This page collects the calculated formation energy and density of 12 crystals of space group Cmcm, obtained with LDA in GPAW. The mean atomic mass follows from the formula alone and was not calculated.

```
crystal   mean atomic mass (u)  formation energy (eV/atom)  density (g/cm³)
VGa                         60                      −0.156              7.5
ZrCu                        77                      −0.157              7.8
Re3B                       142                      −0.223             19.8
Ta2AlC3                     71                      −0.370             11.4
BaPd                       122                      −0.497              7.2
HfTa2C3                     96                      −0.816             14.4
SrCaZnN2                    44                      −0.870              4.4
ReBiO4                      77                      −1.859             10.0
Li4GeO4                     18                      −2.215              3.2
VInO4                       38                      −2.342              4.9
LiTaO3                      47                      −2.816              5.8
La3NbO7                     57                      −3.649              6.6
```

Crystals with a higher mean atomic mass mostly have a higher density as well. Not all crystals follow this. BaPd has a higher mean atomic mass than Ta2AlC3 (122 u against 71 u) but a lower density (7.2 g/cm³ against 11.4 g/cm³). BaPd is less dense than Ta2AlC3 despite its heavier atoms, because they take up more room (28.1 Å³ per atom against 10.3 Å³). Mean density: 6.1 g/cm³ for the 5 crystals that contain oxygen, 10.4 g/cm³ for the others. Of all entries, Re3B has the highest density (19.8 g/cm³) and Li4GeO4 the lowest density (3.2 g/cm³).